## Memo on mean nearest-neighbour distance, work function and density of states near the Fermi level of single layers

The mean nearest-neighbour distance, work function and density of states near the Fermi level of 12 single layers are tabulated below. I obtained them from calculations with MS2, carried out in GPAW.

| crystal | mean nearest-neighbour distance (Å) | work function (eV) | DOS within 0.2 eV of the Fermi level (states/eV per atom) |
|---|---|---|---|
| NbO2 | 2.067 | 7.05 | 0.77 |
| FeCl2 | 2.464 | 5.56 | 0.76 |
| TaSe2 | 2.589 | 5.55 | 0.78 |
| FeBr2 | 2.612 | 5.38 | 0.86 |
| Ta2SiS2 | 2.502 | 5.21 | 0.33 |
| SnTe2 | 2.923 | 5.19 | 0.37 |
| Ta2SiSe2 | 2.550 | 4.88 | 0.34 |
| HfTe2 | 2.866 | 4.88 | 0.27 |
| NbTe2 | 2.782 | 4.71 | 0.72 |
| Ta2SiTe2 | 2.628 | 4.59 | 0.27 |
| TaTe2 | 2.772 | 4.58 | 0.66 |
| AlSb | 2.783 | 4.24 | 0.48 |

Of all entries, NbO2 shows the largest work function (7.05 eV), while AlSb shows the smallest work function (4.24 eV). I see a tendency for the work function to run against the mean nearest-neighbour distance: where the mean nearest-neighbour distance is larger, the work function is mostly smaller.

One exception is SnTe2: its mean nearest-neighbour distance is larger than that of Ta2SiTe2 (2.923 Å against 2.628 Å), yet its work function is larger (5.19 eV against 4.59 eV). The same happens with HfTe2 and TaTe2. Although HfTe2 has the larger mean nearest-neighbour distance (2.866 Å versus 2.772 Å), its work function is larger: 4.88 eV against 4.58 eV for TaTe2.